For 11 crystals of space group P-3m1 that contain nitrogen I calculated the elastic constant C12 and lattice parameter a with SevenNet-0, using SevenNet 0.13.0, and the following table sets out the results.

| crystal | C12 (GPa) | a (Å) |
|---|---|---|
| Hf2TeN2 | 132.4 | 3.66 |
| Hf2SeN2 | 147.1 | 3.63 |
| Hf2SN2 | 144.2 | 3.59 |
| HfNbN2 | 240.0 | 3.11 |
| HfTi2N3 | 187.1 | 3.10 |
| Nb2VCN2 | 245.7 | 3.09 |
| HfMoN2 | 231.2 | 3.03 |
| Ti4Cr2CN | 147.1 | 2.94 |
| ZrHfW2N4 | 325.7 | 2.92 |
| HfMo3N4 | 245.3 | 2.91 |
| TaMoN2 | 291.4 | 2.87 |

- Of the crystals in the table, ZrHfW2N4 has the highest elastic constant C12 (325.7 GPa) and Hf2TeN2 the lowest (132.4 GPa).
- On the whole, crystals with a higher elastic constant C12 have a smaller lattice parameter a, though the rule is not strict.
- Compare HfNbN2 and Ti4Cr2CN. The elastic constant C12 is 240.0 GPa for HfNbN2 and 147.1 GPa for Ti4Cr2CN, the lattice parameter a 3.11 Å and 2.94 Å. Here the crystal with the higher elastic constant C12 has the larger lattice parameter a, contrary to the trend.
- The mean elastic constant C12 is 256.0 GPa for the 3 crystals that contain molybdenum and 196.2 GPa for all others.
- Along Hf2SN2 144.2 GPa, Hf2SeN2 147.1 GPa, Hf2TeN2 132.4 GPa, as the changing element moves down its group, the elastic constant C12 shows no steady rise or fall.